Below are 11 crystals that contain indium with their reflectance at 589 nm, formation energy and median optical transition energy. All values were calculated with PBEsol using GPAW 26.7.0.

```
crystal                    reflectance at 589 nm (%)  formation energy (eV/atom)  median optical transition energy (eV)
In6FeOs (Pmn2_1)                               49.70                      0.0141                                  2.242
In3Os (P4_2/mnm)                               45.64                      0.0206                                  2.759
TaNbIn2O8 (P2)                                 16.34                     -2.3639                                  7.062
In2Te3 (I4_1md)                                31.72                     -0.2285                                  3.926
In12FeOs3 (Amm2)                               47.79                      0.0189                                  2.453
Li2GaInS4 (I-42m)                              20.24                     -0.9864                                  6.150
In3Fe (P4_2/mnm)                               52.36                      0.0025                                  2.029
In2O3 (R-3c)                                   17.25                     -1.6349                                  7.076
LaInO3 (cubic perovskite)                      18.81                     -2.2705                                  6.383
GaInS3 (Cc)                                    24.03                     -0.6135                                  5.417
Sc2In2P3F3 (C2)                                35.62                     -1.6827                                  2.953
```

The median optical transition energy and the reflectance at 589 nm broadly run in opposite directions: crystals with a higher median optical transition energy generally have a lower reflectance at 589 nm. For In2O3 and TaNbIn2O8 the order is different: In2O3 has the higher median optical transition energy (7.076 eV versus 7.062 eV), while its reflectance at 589 nm (17.25 %) is higher than that of TaNbIn2O8 (16.34 %). Crystals that contain oxygen (3 in the table) average 6.840 eV in median optical transition energy, and the rest 3.491 eV. The median optical transition energy of In2O3 is the highest in the table, at 7.076 eV, and that of In3Fe the lowest, at 2.029 eV.